For 16 crystals that contain silicon, we calculated the volume per atom, band gap and maximum zone-centre phonon frequency without LO shift with r2SCAN in the unnamed code, and the results are gathered in the table below. The mean atomic mass is simply worked out from the formula, so it is not a result of the calculations.

| crystal | volume per atom (Å³) | mean atomic mass (u) | band gap (eV) | max. phonon at Γ, no LO shift (cm⁻¹) |
|---|---|---|---|---|
| ScInSi2O7 (C2) | 11.8 | 29.8 | 4.31 | 1151.10 |
| In2SiGeO7 (Cm) | 12.5 | 40.2 | 3.19 | 1094.76 |
| MgSiN2 (P3m1) | 10.8 | 20.1 | 2.16 | 1060.69 |
| Si5PbN8 (R-3m) | 9.4 | 32.8 | 1.48 | 902.40 |
| NbSi3C4 (P3m1) | 11.4 | 28.2 | 0.00 | 854.32 |
| WSi3C4 (P3m1) | 11.0 | 39.5 | 0.00 | 843.21 |
| Si10GeC (Cm) | 18.6 | 30.5 | 0.17 | 683.46 |
| W2SiGe (P-6m2) | 15.3 | 117.1 | 0.00 | 431.13 |
| TiTaSi2 (P-6m2) | 15.3 | 71.2 | 0.00 | 418.32 |
| SiGe (wurtzite) | 21.3 | 50.4 | 0.66 | 412.42 |
| NiPtSi2 (Pmc2_1) | 13.5 | 77.5 | 0.00 | 409.95 |
| Pd3RuSi8 (Pm-3m) | 15.5 | 53.8 | 0.00 | 383.68 |
| WMoSi2Ge2 (P4mm) | 14.2 | 80.2 | 0.00 | 382.46 |
| TiSi (Cmmm) | 14.4 | 38.0 | 0.00 | 366.36 |
| SiSn (P6_3mc) | 27.2 | 73.4 | 0.64 | 352.90 |
| Pd2Si (antifluorite) | 15.3 | 80.3 | 0.00 | 316.32 |

The maximum zone-centre phonon frequency without LO shift ranges from 316.32 cm⁻¹ for Pd2Si up to 1151.10 cm⁻¹ for ScInSi2O7. Crystals with a higher mean atomic mass mostly have a lower maximum zone-centre phonon frequency without LO shift, although this is a tendency rather than a strict rule. An exception appears with W2SiGe and TiSi. The maximum zone-centre phonon frequency without LO shift of W2SiGe is higher (431.13 cm⁻¹, against 366.36 cm⁻¹ for TiSi), even though W2SiGe has the higher mean atomic mass (117.1 u, against 38.0 u). Likewise, In2SiGeO7 and Si10GeC do not follow the tendency. With 40.2 u, the mean atomic mass of In2SiGeO7 is higher than the 30.5 u of Si10GeC, but its maximum zone-centre phonon frequency without LO shift of 1094.76 cm⁻¹ is higher than the 683.46 cm⁻¹ found for Si10GeC.